For 6 crystals that contain zinc, the table gives the band gap and elastic constant C13 as obtained from PBEsol calculations carried out with VASP.

| crystal | band gap (eV) | C13 (GPa) |
|---|---|---|
| Mg4ZnHgAs4 (P3m1) | 0.0 | 34.2 |
| ZnHgSe2 (P-4m2) | 0.0 | 50.2 |
| Zn3Te2S (P3m1) | 0.4 | 33.6 |
| NaZnCuTe2 (P-4m2) | 0.4 | 32.7 |
| Rb4ZnP2 (R-3m) | 0.8 | 7.4 |
| ZnIn2Se4 (I-4) | 0.9 | 25.9 |

The highest elastic constant C13 in the table belongs to ZnHgSe2 (50.2 GPa), the lowest to Rb4ZnP2 (7.4 GPa). If the crystals are compared in pairs, the one with the higher elastic constant C13 mostly has the smaller band gap. An exception is found in ZnIn2Se4 and Rb4ZnP2, where the crystal with the higher elastic constant C13, ZnIn2Se4 (25.9 GPa against 7.4 GPa), has the larger band gap, 0.9 eV against 0.8 eV. Although the elastic constant C13 is almost equal for Mg4ZnHgAs4 (34.2 GPa) and Zn3Te2S (33.6 GPa), the band gap differs markedly, 0.0 eV against 0.4 eV.